For 7 crystals of the CdI2 type, the band gap and mean nearest-neighbour distance were calculated in Quantum ESPRESSO 7.5 at the vdW-DF3-opt2 level and are listed below.

| crystal | band gap (eV) | mean nearest-neighbour distance (Å) |
|---|---|---|
| SiO2 | 6.0 | 1.804 |
| SiS2 | 1.3 | 2.319 |
| SiSe2 | 0.3 | 2.483 |
| HfS2 | 0.9 | 2.544 |
| ZrSe2 | 0.1 | 2.692 |
| SnSe2 | 0.3 | 2.744 |
| HfTe2 | 0.0 | 2.879 |

Where band gap is larger, mean nearest-neighbour distance is usually smaller. One exception: HfS2 has the larger band gap (0.9 eV against 0.3 eV for SiSe2), yet its mean nearest-neighbour distance (2.544 Å) is larger than that of SiSe2 (2.483 Å). At the top of the mean nearest-neighbour distance range sits HfTe2 with 2.879 Å. At the bottom is SiO2 with 1.804 Å.